Calculated work function, density of states near the Fermi level, surface energy and mean nearest-neighbour distance of films with (110) faces

We calculated the work function, density of states near the Fermi level, surface energy and mean nearest-neighbour distance of 11 films with (110) faces with r2SCAN+rVV10 in the unnamed plane-wave code. The results are collected in the table.

| crystal | crystal structure | film | work function (eV) | DOS within 0.2 eV of the Fermi level (states/eV per atom) | surface energy (J/m²) | mean nearest-neighbour distance (Å) |
|---|---|---|---|---|---|---|
| NiSi(110) | Pnma | 5.6 Å | 4.73 | 0.407 | 2.35 | 2.17 |
| Hf2TiC3(110) | I4/mmm | 9.1 Å | 4.16 | 0.142 | 2.05 | 2.20 |
| BeNi(110) | CsCl type | 3.7 Å | 5.07 | 0.379 | 2.83 | 2.21 |
| Cu(110) | fcc | 8.8 Å | 4.43 | 0.274 | 2.12 | 2.46 |
| Ta2Ni3(110) | P4/nmm | 8.9 Å | 4.84 | 0.573 | 2.72 | 2.48 |
| ScAl2GaP4(110) | P4/mmm | 12.9 Å | 4.66 | 0.293 | 0.76 | 2.49 |
| NiSn(110) | Pnma | 9.6 Å | 4.52 | 0.523 | 1.67 | 2.50 |
| HfTiSi2Ge2(110) | F222 | 4.3 Å | 4.16 | 0.455 | 1.50 | 2.57 |
| Ta3WMo2(110) | P4/mmm | 6.8 Å | 4.83 | 0.986 | 3.38 | 2.75 |
| Nb8In(110) | I4/mmm | 20.8 Å | 4.66 | 1.044 | 2.85 | 2.81 |
| MgSc(110) | CsCl type | 7.6 Å | 3.99 | 1.386 | 1.28 | 3.06 |

- The surface energy and the work function tend to rise together: a higher surface energy usually comes with a larger work function.
- The tendency fails for Hf2TiC3(110) and ScAl2GaP4(110). Although Hf2TiC3(110) has the higher surface energy, 2.05 J/m² against 0.76 J/m², its work function of 4.16 eV is smaller than the 4.66 eV of ScAl2GaP4(110).
- Among these crystals, the work function is largest for BeNi(110), at 5.07 eV, and smallest for MgSc(110), at 3.99 eV.
- The 4 crystals that contain nickel have a mean work function of 4.79 eV. For the others, the mean is 4.41 eV.